### Crystals that contain aluminium: estimated Vickers hardness and Poisson's ratio

The table below gives the estimated Vickers hardness and Poisson's ratio of 10 crystals that contain aluminium, which I calculated with r2SCAN in VASP 6.6.1.

| crystal | estimated Vickers hardness (GPa) | Poisson's ratio |
|---|---|---|
| Al4PN3 (P-43m) | 14.66 | 0.252 |
| AlIn2AsP2 (I-4m2) | 5.53 | 0.283 |
| Al2In2SbAs3 (Pm) | 5.06 | 0.269 |
| Al2GaP3 (I-4m2) | 7.85 | 0.258 |
| AlIn3SbP3 (Amm2) | 5.09 | 0.277 |
| AlN (wurtzite) | 20.24 | 0.239 |
| Al3SbAs2 (P3m1) | 6.00 | 0.254 |
| AlB3N4 (Amm2) | 33.90 | 0.211 |
| GaAlN2 (P3m1) | 18.35 | 0.252 |
| AlGaPN (Pmm2) | 11.30 | 0.255 |

The Poisson's ratio is highest for AlIn2AsP2 and lowest for AlB3N4. Crystals with a higher Poisson's ratio mostly have a lower estimated Vickers hardness. The tendency does not hold for AlIn2AsP2 and Al2In2SbAs3. Although AlIn2AsP2 has the higher Poisson's ratio, 0.283 compared with 0.269, its estimated Vickers hardness of 5.53 GPa is higher than the 5.06 GPa of Al2In2SbAs3.